Listed here are the change in volume per atom and distance to the site's neighbours of 12 point defects in crystals that contain silicon. All values were obtained from PET-OMat-S calculations run in UPET 0.3.1.

```
crystal   crystal structure                                                             defect  change in volume (%)  mean distance to neighbours (Å)
Si5Ge6Sn               P3m1                                                            4.17% C                 −2.82                            2.066
SiGe3Sn4               P3m1  B-doped, +3% biaxial strain in the (0001) plane, cell of 32 atoms                 −0.99                            2.396
SiGe                    R3m                 6.25% Mn, +2.4% biaxial strain in the (0001) plane                 −0.12                            2.438
WSi2                 I4/mmm                                                           5.56% Fe                  0.28                            2.619
FeCo2Si             Heusler                                         Cr-doped, cell of 32 atoms                  0.40                            2.469
BaSi2                P6/mmm                                         As-doped, cell of 36 atoms                  0.95                            2.593
SiC                  P6_3mc                                         Al-doped, cell of 32 atoms                  1.20                            1.988
SiGeO4              P-42_1m                                         Al-doped, cell of 24 atoms                  1.95                            1.893
Fe11Si5               Pm-3m                                         Sb-doped, cell of 32 atoms                  3.10                            2.533
NiSi                  P2_13                                                             25% Cu                  3.56                            2.460
Si5Sn                  Imm2                                                             20% Al                  4.65                            2.493
CoSi              CsCl type                                                             25% Pt                 10.17                            2.491
```

Within this table, distance to the site's neighbours cannot be predicted from change in volume per atom in any evident way. The smallest change in volume per atom is obtained for Si5Ge6Sn with 4.17% C (−2.82 %) and the largest change in volume per atom for CoSi with 25% Pt (10.17 %).